Crystals that contain bismuth: volume per atom and density

For 10 crystals that contain bismuth, the volume per atom and density below were calculated with PBEsol in CP2K. The mean atomic mass follows directly from the formula and is not a calculated value.

| crystal | structure | volume per atom (Å³) | density (g/cm³) | mean atomic mass (u) |
|---|---|---|---|---|
| Bi4AsBrO4 | C2/m | 19.6 | 8.956 | 105.5 |
| AlIn3Bi4 | P-43m | 37.4 | 6.705 | 150.9 |
| Ta4Fe4Bi3Sb | P-43m | 18.2 | 12.916 | 141.3 |
| TaPb2BiO6 | C2/m | 15.2 | 9.808 | 90.0 |
| ReBiO4 | Cmcm | 13.3 | 9.548 | 76.5 |
| TiAlBi2O6 | I4/m | 11.6 | 8.429 | 58.9 |
| BaAgBi | P6_3/mmc | 33.4 | 7.520 | 151.4 |
| Ca2TaBiO6 | I4/m | 14.1 | 6.655 | 56.6 |
| BaBiO3 | P2_1/c | 17.1 | 7.660 | 78.9 |
| BaBiO3 | Fm-3m | 17.2 | 7.597 | 78.9 |

In this table, density and volume per atom show no clear relation. Divide the mean atomic mass (u) by the volume per atom (Å³) and multiply by 1.6605. The result is the density in g/cm³.

Such calculations leave open whether every crystal here can be made. Some exist only on paper.